Using PBE as implemented in Quantum ESPRESSO 7.5, we computed the density and transverse speed of sound of 13 crystals of space group P-4m2. The table below summarizes these values.

| crystal | density (g/cm³) | transverse speed of sound (km/s) |
|---|---|---|
| B2AsN | 4.736 | 6.0 |
| Al2PN | 2.724 | 4.8 |
| InBN2 | 6.259 | 4.2 |
| InAlN2 | 5.384 | 3.8 |
| Ga2PN | 4.795 | 3.7 |
| SiGe3 | 4.472 | 3.4 |
| GaInN2 | 6.380 | 3.4 |
| Al2SbP | 3.413 | 3.3 |
| ScInN2 | 5.089 | 3.0 |
| Al2BiAs | 5.010 | 2.3 |
| KNa3Te2 | 2.772 | 1.7 |
| K3NaTe2 | 2.554 | 1.5 |
| HgCdSe2 | 6.451 | 1.5 |

B2AsN and Ga2PN have nearly the same density (4.736 g/cm³ and 4.795 g/cm³), but their transverse speed of sound differs clearly, at 6.0 km/s and 3.7 km/s. Sorting the crystals by density brings no visible order to their transverse speed of sound. The mean transverse speed of sound is 4.1 km/s among the 7 crystals that contain nitrogen and 2.3 km/s among the rest.

The densities here are likely slightly too low, since PBE usually gives volumes slightly larger than measured.